Table contents: ionisation energy and minimum direct gap of 9 films with (100) faces, from PBEsol calculations performed with VASP. Structural relaxation was performed with PBE before the property calculations.

<table>
<tr><th>crystal</th><th>crystal structure</th><th>film</th><th>ionisation energy (eV)</th><th>minimum direct gap (eV)</th></tr>
<tr><td>RbCuTe(100)</td><td>P4/nmm</td><td>11.8 Å</td><td>2.9</td><td>0.6</td></tr>
<tr><td>In3SbP2(100)</td><td>I-4m2</td><td>8.8 Å</td><td>4.7</td><td>0.6</td></tr>
<tr><td>Cd3TeSeS(100)</td><td>Imm2</td><td>6.6 Å</td><td>5.4</td><td>1.2</td></tr>
<tr><td>BaSn2PbO6(100)</td><td>I-42m</td><td>8.8 Å</td><td>5.8</td><td>1.2</td></tr>
<tr><td>ZrTiO4(100)</td><td>C2/m</td><td>15.4 Å</td><td>6.1</td><td>2.0</td></tr>
<tr><td>HfSnO4(100)</td><td>P-42_1m</td><td>4.8 Å</td><td>7.8</td><td>2.2</td></tr>
<tr><td>ZrO2(100)</td><td>P4_2/nmc</td><td>9.0 Å</td><td>5.1</td><td>3.0</td></tr>
<tr><td>TiSiO4(100)</td><td>Cmmm</td><td>6.3 Å</td><td>7.8</td><td>3.3</td></tr>
<tr><td>LaVO4(100)</td><td>I4_1/amd</td><td>3.8 Å</td><td>6.8</td><td>3.5</td></tr>
</table>

The data show a general trend of ionisation energy rising with minimum direct gap. ZrO2(100) deviates from this trend: its minimum direct gap (3.0 eV) exceeds that of BaSn2PbO6(100) (1.2 eV), yet its ionisation energy (5.1 eV) is lower than that of BaSn2PbO6(100) (5.8 eV). Averaged over the 6 crystals that contain oxygen, the ionisation energy is 6.6 eV. The other crystals average 4.3 eV.